For 14 crystals that contain tungsten we give the basal-plane Drude plasma energy, product of resistivity and mean free path and longitudinal speed of sound. All values were computed with r2SCAN using the unnamed code.

```
crystal           basal-plane Drude plasma energy (eV)  resistivity × mean free path (×10⁻¹⁶ Ω m²)  longitudinal speed of sound (km/s)
Re2W3 (R-3m)                                       8.0                                         6.3                                 5.4
TaNbW2 (P4/mmm)                                    8.0                                         6.4                                 4.7
NbW4 (R-3m)                                        7.0                                         9.6                                 5.3
Nb2W3 (R-3m)                                       6.6                                        10.0                                 5.1
AlIr2W (P4/mmm)                                    5.9                                        13.8                                 5.6
TiW2 (CdI2 type)                                   5.9                                         7.2                                 5.0
AlCo2W (P4/mmm)                                    5.0                                        13.3                                 6.3
Hf2WCN2 (P3m1)                                     4.5                                        12.3                                 6.1
NbWSi4 (P4/mmm)                                    4.4                                        22.5                                 7.6
ZrVWC2 (R3m)                                       4.2                                        15.8                                 6.7
HfVWC2 (R3m)                                       4.2                                        15.7                                 6.2
Ta2WN3 (P-62m)                                     3.9                                        12.5                                 6.1
TiWC (I-4m2)                                       3.2                                        16.8                                 5.9
TiWC (P3m1)                                        1.5                                        52.4                                 6.3
```

At 7.6 km/s, the longitudinal speed of sound of NbWSi4 is the highest in the table. That of TaNbW2, 4.7 km/s, is the lowest. The longitudinal speed of sound and the product of resistivity and mean free path tend to rise together. AlCo2W and TiWC (I-4m2) go against this: AlCo2W has the higher longitudinal speed of sound (6.3 km/s against 5.9 km/s), yet its product of resistivity and mean free path is smaller (13.3 ×10⁻¹⁶ Ω m² against 16.8 ×10⁻¹⁶ Ω m²).